Computed electron affinity, minimum direct gap, ionisation energy and mean nearest-neighbour distance across sheets that contain sulfur

For 19 sheets that contain sulfur, the table gives the electron affinity, minimum direct gap, ionisation energy and mean nearest-neighbour distance. These are calculated values, obtained with PBEsol in VASP.

```json
[
  {"crystal": "BeAl2S4", "electron affinity (eV)": 3.44, "minimum direct gap (eV)": 1.98, "ionisation energy (eV)": 5.146, "mean nearest-neighbour distance (Å)": 2.23},
  {"crystal": "AlGaP2S6", "electron affinity (eV)": 3.69, "minimum direct gap (eV)": 1.47, "ionisation energy (eV)": 5.149, "mean nearest-neighbour distance (Å)": 2.17},
  {"crystal": "Mo2TeSe2S", "electron affinity (eV)": 3.74, "minimum direct gap (eV)": 1.42, "ionisation energy (eV)": 5.225, "mean nearest-neighbour distance (Å)": 2.48},
  {"crystal": "MgAl2S4", "electron affinity (eV)": 3.31, "minimum direct gap (eV)": 2.17, "ionisation energy (eV)": 5.322, "mean nearest-neighbour distance (Å)": 2.26},
  {"crystal": "CaAl2S4", "electron affinity (eV)": 3.63, "minimum direct gap (eV)": 1.69, "ionisation energy (eV)": 5.325, "mean nearest-neighbour distance (Å)": 2.29},
  {"crystal": "PdS2", "electron affinity (eV)": 4.28, "minimum direct gap (eV)": 1.69, "ionisation energy (eV)": 5.567, "mean nearest-neighbour distance (Å)": 2.16},
  {"crystal": "VReS4", "electron affinity (eV)": 4.37, "minimum direct gap (eV)": 1.43, "ionisation energy (eV)": 5.695, "mean nearest-neighbour distance (Å)": 2.33},
  {"crystal": "Zr2Hf2Se5S3", "electron affinity (eV)": 5.19, "minimum direct gap (eV)": 0.51, "ionisation energy (eV)": 5.699, "mean nearest-neighbour distance (Å)": 2.58},
  {"crystal": "NbReWS6", "electron affinity (eV)": 4.33, "minimum direct gap (eV)": 1.45, "ionisation energy (eV)": 5.750, "mean nearest-neighbour distance (Å)": 2.39},
  {"crystal": "HgPSeS2", "electron affinity (eV)": 4.25, "minimum direct gap (eV)": 1.68, "ionisation energy (eV)": 5.930, "mean nearest-neighbour distance (Å)": 2.16},
  {"crystal": "Sc2Ge2S5", "electron affinity (eV)": 5.08, "minimum direct gap (eV)": 0.86, "ionisation energy (eV)": 5.935, "mean nearest-neighbour distance (Å)": 2.57},
  {"crystal": "GaBiS3", "electron affinity (eV)": 4.31, "minimum direct gap (eV)": 1.88, "ionisation energy (eV)": 6.034, "mean nearest-neighbour distance (Å)": 2.44},
  {"crystal": "TaHgSeS2", "electron affinity (eV)": 4.45, "minimum direct gap (eV)": 1.67, "ionisation energy (eV)": 6.065, "mean nearest-neighbour distance (Å)": 2.33},
  {"crystal": "AlPS4", "electron affinity (eV)": 4.08, "minimum direct gap (eV)": 2.20, "ionisation energy (eV)": 6.191, "mean nearest-neighbour distance (Å)": 2.10},
  {"crystal": "Ti2SeS3", "electron affinity (eV)": 5.90, "minimum direct gap (eV)": 0.40, "ionisation energy (eV)": 6.222, "mean nearest-neighbour distance (Å)": 2.41},
  {"crystal": "Hf4PtSnS12", "electron affinity (eV)": 5.02, "minimum direct gap (eV)": 1.37, "ionisation energy (eV)": 6.310, "mean nearest-neighbour distance (Å)": 2.46},
  {"crystal": "Pt2SnS6", "electron affinity (eV)": 4.36, "minimum direct gap (eV)": 2.03, "ionisation energy (eV)": 6.368, "mean nearest-neighbour distance (Å)": 2.40},
  {"crystal": "TiSn3S8", "electron affinity (eV)": 5.97, "minimum direct gap (eV)": 0.94, "ionisation energy (eV)": 6.387, "mean nearest-neighbour distance (Å)": 2.51},
  {"crystal": "Zr4Se7S", "electron affinity (eV)": 5.59, "minimum direct gap (eV)": 0.92, "ionisation energy (eV)": 6.403, "mean nearest-neighbour distance (Å)": 2.62}
]
```

By and large, the electron affinity and the minimum direct gap move in opposite directions here: where the electron affinity is larger, the minimum direct gap is usually smaller. A case that breaks the pattern is Pt2SnS6. Its electron affinity of 4.36 eV is larger than the 3.69 eV of AlGaP2S6, and yet its minimum direct gap, at 2.03 eV, is larger than the 1.47 eV of AlGaP2S6. If you separate out the 5 crystals that contain aluminium, their mean minimum direct gap comes to 1.90 eV. The remaining crystals have a mean of 1.30 eV. The minimum direct gap spans a range from 0.40 eV for Ti2SeS3 up to 2.20 eV for AlPS4, which mark the smallest and largest values in the set.